Crystals that contain niobium compared by longitudinal speed of sound and volume per atom

The table below gathers 8 crystals that contain niobium and gives their longitudinal speed of sound and volume per atom, all calculated with optB88-vdW in CP2K 2026.2.

```
crystal   structure  longitudinal speed of sound (km/s)  volume per atom (Å³)
KNbCl6        F-43m                                 3.1                29.093
TaNb      CsCl type                                 4.4                18.102
NbZn3    Cu3Au type                                 5.2                15.411
NbAs         I4_1md                                 5.8                18.015
TaNbC2       P4/mmm                                 7.3                11.301
NbN       rock salt                                 7.7                10.972
NbN       NiAs type                                 8.2                10.778
NbMoN2        P-6m2                                 8.2                10.725
```

Among the 3 entries that contain nitrogen, the mean longitudinal speed of sound is 8.0 km/s, while for the others it is 5.2 km/s. Broadly speaking, a higher longitudinal speed of sound goes hand in hand with a smaller volume per atom in this table. The trend does not always hold. NbAs has a higher longitudinal speed of sound than NbZn3 (5.8 km/s against 5.2 km/s), yet its volume per atom is larger: 18.015 Å³ compared with 15.411 Å³.